Calculated density and lattice parameter a of crystals of space group I4_1/amd that contain nitrogen

Using MACE-MPA-0+D3(BJ) as implemented in MACE, the density and lattice parameter a of 7 crystals of space group I4_1/amd that contain nitrogen were calculated. The results are shown below. The column for mean atomic mass needs no calculation, since it follows from the chemical formula.

| crystal | mean atomic mass (u) | density (g/cm³) | a (Å) |
|---|---|---|---|
| CaLi4N2 | 13.69 | 1.87 | 3.71 |
| SrLi4N2 | 20.48 | 2.58 | 3.76 |
| ScAlN2 | 24.99 | 4.24 | 4.33 |
| ScInN2 | 46.95 | 6.53 | 4.58 |
| YAlN2 | 35.98 | 5.09 | 4.68 |
| YGaN2 | 46.66 | 6.29 | 4.78 |
| YInN2 | 57.94 | 7.07 | 4.83 |

The lattice parameter a ranges from 3.71 Å for CaLi4N2 to 4.83 Å for YInN2. The lattice parameter a and the mean atomic mass tend to rise together: a larger lattice parameter a usually comes with a higher mean atomic mass.

Not every pair follows the pattern. For YAlN2 and ScInN2, the lattice parameters a are 4.68 Å and 4.58 Å, so YAlN2 has the larger lattice parameter a, yet the mean atomic masses are 35.98 u and 46.95 u, and the mean atomic mass of YAlN2 is the lower one. Moving one element down its group gives the series YAlN2 4.68 Å, YGaN2 4.78 Å, YInN2 4.83 Å, and along it the lattice parameter a grows with each step.